The elastic constant C12 and mean nearest-neighbour distance in this table came from Stillinger-Weber calculations run in LAMMPS, one for each of the 20 crystals of space group P3m1 that contain sulfur.

```
crystal      C12 (GPa)  mean nearest-neighbour distance (Å)
Zn6Cd2Se3S5       55.4                                 2.39
Zn6TeS5           92.5                                 2.37
Zn6Cd2SeS7        57.8                                 2.37
Zn3CdS4           57.1                                 2.35
Hg8Te4SeS3        39.4                                 2.62
Hg4TeS3           47.6                                 2.56
ZnCdHgS3          53.3                                 2.43
Zn2Cd3HgS6        50.2                                 2.43
Hg8SeS7           52.1                                 2.54
Zn4Hg2SeS5        63.1                                 2.39
Zn6TeSeS4         84.8                                 2.39
Zn5CdTe5S         44.2                                 2.58
Zn6CdHgS8         60.7                                 2.36
Zn6Se5S           50.0                                 2.43
Hg2TeS            40.3                                 2.60
CdHg3TeS3         43.2                                 2.56
CdHg4S5           49.7                                 2.53
ZnCd5SeS5         39.2                                 2.50
Zn3Cd5SeS7        46.8                                 2.44
Cd3TeSeS          31.1                                 2.60
```

Looking down the mean nearest-neighbour distance column, Hg8Te4SeS3 came out on top with 2.62 Å, while Zn3CdS4 was at the other end with 2.35 Å. We saw elastic constant C12 run against mean nearest-neighbour distance in the main, so that a larger mean nearest-neighbour distance usually went with a lower elastic constant C12. Take Zn6TeSeS4 and Zn3CdS4. Zn6TeSeS4 had a larger mean nearest-neighbour distance (2.39 Å vs. 2.35 Å) but a higher elastic constant C12 (84.8 GPa vs. 57.1 GPa), which went against the trend. The mean nearest-neighbour distance alone did not settle the elastic constant C12. Zn6TeS5 at 2.37 Å and Zn6CdHgS8 at 2.36 Å were close in mean nearest-neighbour distance, yet their elastic constants C12 were 92.5 GPa and 60.7 GPa.